The table lists the mean nearest-neighbour distance, Young's modulus, density and Poisson's ratio of 11 elemental crystals. All values were calculated with PET-MAD-S 1.6 in UPET 0.3.1.

| crystal | structure | mean nearest-neighbour distance (Å) | Young's modulus (GPa) | density (g/cm³) | Poisson's ratio |
|---|---|---|---|---|---|
| Lu | hcp | 3.40 | 52.06 | 10.333 | 0.294 |
| Zr | hcp | 3.20 | 84.68 | 6.417 | 0.329 |
| Li | hcp | 3.09 | 14.94 | 0.545 | 0.314 |
| Ga | fcc | 2.93 | 4.13 | 6.496 | 0.485 |
| Al | fcc | 2.82 | 83.36 | 2.813 | 0.334 |
| Al | I4/mmm | 2.82 | 83.42 | 2.813 | 0.335 |
| W | bcc | 2.75 | 319.91 | 19.155 | 0.272 |
| Cu | fcc | 2.53 | 119.41 | 9.206 | 0.349 |
| Ge | R-3 | 2.47 | 102.70 | 5.760 | 0.210 |
| Si | diamond | 2.36 | 138.23 | 2.311 | 0.234 |
| Si | P6_3/mmc | 2.36 | 137.39 | 2.309 | 0.237 |

Of all crystals listed, W has the highest Young's modulus (319.91 GPa). Ga has the lowest Young's modulus (4.13 GPa). The Young's modulus generally decreases with increasing mean nearest-neighbour distance. This holds for most, though not necessarily all, of the crystals. The trend does not hold for Lu and Ga. Lu has a larger mean nearest-neighbour distance than Ga (3.40 Å and 2.93 Å). Its Young's modulus of 52.06 GPa is still higher than the 4.13 GPa of Ga.